For 8 films with (110) faces, surface energy, mean nearest-neighbour distance and work function were calculated with r2SCAN using the unnamed code and are tabulated below.

\begin{tabular}{lrrrrr}
\hline
crystal & crystal structure & film & surface energy (J/m²) & mean nearest-neighbour distance (Å) & work function (eV) \\
\hline
BaB6(110) & Pm-3m & 9.0 Å & 2.76 & 1.90 & 4.54 \\
RuO2(110) & rutile & 6.3 Å & 1.43 & 1.91 & 5.70 \\
Ta2CN(110) & Cmc2\_1 & 4.1 Å & 2.81 & 2.08 & 3.04 \\
PtSi(110) & Pnma & 4.5 Å & 1.53 & 2.34 & 5.06 \\
TiAlCoRu(110) & F-43m & 4.2 Å & 2.59 & 2.40 & 4.59 \\
Al5Co2NiIr2(110) & P2/m & 5.3 Å & 2.73 & 2.42 & 4.50 \\
TiSi(110) & Pnma & 7.9 Å & 1.91 & 2.44 & 4.04 \\
Nb8Sn(110) & I4/mmm & 13.9 Å & 2.61 & 2.80 & 4.54 \\
\hline
\end{tabular}

At 2.81 J/m², the surface energy of Ta2CN(110) is the highest surface energy in the table. At 1.43 J/m², that of RuO2(110) is the lowest surface energy. As the work function rises, the surface energy mostly falls. Compared with TiSi(110), BaB6(110) has the larger work function (4.54 eV against 4.04 eV), yet its surface energy of 2.76 J/m² is higher than the 1.91 J/m² of TiSi(110).